### The minimum direct gap and mean nearest-neighbour distance of crystals of space group R-3m as calculated

For 10 crystals of space group R-3m, the following table gives the minimum direct gap and mean nearest-neighbour distance. These values come from calculations with TPSS, carried out in VASP 6.6.1.

```
crystal,minimum direct gap (eV),mean nearest-neighbour distance (Å)
BaGeF6,6.15,1.95
ZnSiN2,3.00,1.99
YAlN2,2.10,2.21
Sc3GaN4,1.60,2.22
ZnSnN2,0.67,2.24
YGaN2,1.75,2.27
YSc2InN4,1.62,2.30
YInN2,1.76,2.39
KSbS2,1.49,2.90
Ge5Te3Se2,0.39,2.92
```

As a tendency, the crystals whose mean nearest-neighbour distance is larger show a smaller minimum direct gap, even if a few do not fit. Compare YInN2 with Sc3GaN4: YInN2 has the larger mean nearest-neighbour distance, 2.39 Å against 2.22 Å, while its minimum direct gap of 1.76 eV is larger than the 1.60 eV of Sc3GaN4. The same reversal appears when YSc2InN4 is compared with ZnSnN2. The mean nearest-neighbour distance of YSc2InN4, 2.30 Å, is larger than that of ZnSnN2, 2.24 Å, whereas the minimum direct gap of YSc2InN4 is larger, at 1.62 eV against 0.67 eV.